Point defects in crystals that contain oxygen: calculated change in volume per atom and distance to the site's neighbours

For 13 point defects in crystals that contain oxygen, the table shows the change in volume per atom and distance to the site's neighbours. These were obtained from PBEsol calculations in GPAW 26.7.0.

```json
[
  {"crystal": "GeO2", "crystal structure": "rutile", "defect": "25% Sb", "change in volume (%)": 10.842, "mean distance to neighbours (Å)": 2.034},
  {"crystal": "Ba2PbO4", "crystal structure": "I4/mmm", "defect": "5% Cl", "change in volume (%)": 5.287, "mean distance to neighbours (Å)": 2.562},
  {"crystal": "YPO4", "crystal structure": "I4_1/amd", "defect": "Ge-doped, cell of 36 atoms", "change in volume (%)": 2.350, "mean distance to neighbours (Å)": 1.757},
  {"crystal": "In2O3", "crystal structure": "R-3c", "defect": "W-doped, cell of 30 atoms", "change in volume (%)": 2.231, "mean distance to neighbours (Å)": 1.975},
  {"crystal": "Al2O3", "crystal structure": "C2/m", "defect": "5.56% F", "change in volume (%)": 1.449, "mean distance to neighbours (Å)": 1.944},
  {"crystal": "ZrHf3O8", "crystal structure": "Pmm2", "defect": "12.5% N", "change in volume (%)": 1.145, "mean distance to neighbours (Å)": 2.107},
  {"crystal": "Al2CO", "crystal structure": "P-6m2", "defect": "Ti-doped, cell of 32 atoms", "change in volume (%)": 1.104, "mean distance to neighbours (Å)": 2.059},
  {"crystal": "ZrTiPb2O6", "crystal structure": "P4mm", "defect": "16.7% N", "change in volume (%)": 0.901, "mean distance to neighbours (Å)": 2.235},
  {"crystal": "CdO", "crystal structure": "Cmc2_1", "defect": "25% In, +1% biaxial strain in the (11-20) plane", "change in volume (%)": 0.770, "mean distance to neighbours (Å)": 2.149},
  {"crystal": "Ta3NbO10", "crystal structure": "Cm", "defect": "5% N", "change in volume (%)": 0.588, "mean distance to neighbours (Å)": 1.932},
  {"crystal": "Zn2CdO3", "crystal structure": "P3m1", "defect": "In-doped, cell of 36 atoms", "change in volume (%)": -0.064, "mean distance to neighbours (Å)": 2.062},
  {"crystal": "PbTiO3", "crystal structure": "P4mm", "defect": "N-doped, cell of 30 atoms", "change in volume (%)": -0.092, "mean distance to neighbours (Å)": 1.999},
  {"crystal": "BaSrTi2O6", "crystal structure": "Pm", "defect": "25% V", "change in volume (%)": -1.704, "mean distance to neighbours (Å)": 1.934}
]
```

No clear link between the distance to the site's neighbours and the change in volume per atom can be seen here. If only the 3 crystals that contain titanium are counted, the mean change in volume per atom is -0.298 %. The other crystals give a mean of 2.570 %. The change in volume per atom of GeO2 with 25% Sb is 10.842 %, the largest in the table. The change in volume per atom of BaSrTi2O6 with 25% V is -1.704 %, the smallest.